Mean nearest-neighbour distance, electron affinity and band gap of films that contain nitrogen

This table gives mean nearest-neighbour distance, electron affinity and band gap for 11 films that contain nitrogen. Calculations done in the unnamed code at the PBEsol level.

\begin{tabular}{lrrrrr}
\hline
crystal & crystal structure & film & mean nearest-neighbour distance (Å) & electron affinity (eV) & band gap (eV) \\
\hline
Y2ScInN4(010) & C2/m & 5.0 Å & 2.175 & 3.3 & 0.15 \\
YSc4AlN6(110) & – & 9 Å, Al at the surface & 2.113 & 3.9 & 0.22 \\
GaIn5N6(10-10) & P31m & 5.2 Å & 2.034 & 4.8 & 0.32 \\
In2AsN(11-20) & P3m1 & 7.7 Å & 2.234 & 4.6 & 0.39 \\
Sc2AlInN4(010) & Cm & 6.3 Å & 1.998 & 3.2 & 0.97 \\
Sr2NF(001) & Fd-3m & 10.6 Å & 2.520 & 1.5 & 0.99 \\
Hf2CN4(11-20) & P-3m1 & 5.3 Å & 1.698 & 3.3 & 1.54 \\
GaN(110) & – & 10 Å, Ga at the surface & 1.904 & 4.2 & 1.59 \\
TiSiN2O(010) & Cc & 11.6 Å & 1.697 & 3.3 & 1.88 \\
AlN(110) & zinc blende & 18.6 Å & 1.871 & 3.0 & 2.75 \\
Si2N2O(110) & Cmc2\_1 & 14.1 Å & 1.659 & 3.0 & 3.75 \\
\hline
\end{tabular}

The band gap of Si2N2O(110) is the largest here, 3.75 eV. That of Y2ScInN4(010) is the smallest, 0.15 eV. Mean nearest-neighbour distance and band gap tend to move in opposite directions here. There are exceptions. Compare Sr2NF(001) and YSc4AlN6(110). Sr2NF(001) has the larger mean nearest-neighbour distance, 2.520 Å against 2.113 Å. But its band gap is larger, 0.99 eV against 0.22 eV. Of these crystals, 4 contain indium. Their band gaps average 0.46 eV, against 1.82 eV for the others.